The table lists 8 crystals of three elements with their density and mean nearest-neighbour distance, calculated with PBE in GPAW. The formula alone fixes the mean atomic mass, so this column is not a calculated result.

| crystal | structure | density (g/cm³) | mean atomic mass (u) | mean nearest-neighbour distance (Å) |
|---|---|---|---|---|
| Ni4WMo3 | P-6m2 | 10.9 | 88.3 | 2.65 |
| Li18Si7Ge | P3m1 | 1.7 | 15.2 | 2.54 |
| TaMo3As4 | Pmm2 | 9.6 | 96.1 | 2.57 |
| MgCo2O4 | spinel | 5.0 | 29.5 | 1.94 |
| ZrNbN2 | P-6m2 | 7.8 | 53.0 | 2.23 |
| CoNi2S4 | spinel | 4.9 | 43.5 | 2.18 |
| Li3BiTe4 | I-42m | 4.6 | 92.5 | 2.76 |
| LaAlO3 | P3m1 | 5.1 | 42.8 | 2.05 |

Crystals with a higher mean atomic mass mostly have a larger mean nearest-neighbour distance as well. CoNi2S4 and Li18Si7Ge go against this tendency: CoNi2S4 has the higher mean atomic mass (43.5 u against 15.2 u), yet its mean nearest-neighbour distance, 2.18 Å, is smaller than that of Li18Si7Ge, 2.54 Å. Li3BiTe4 has the largest mean nearest-neighbour distance in the table, 2.76 Å, and MgCo2O4 the smallest, 1.94 Å.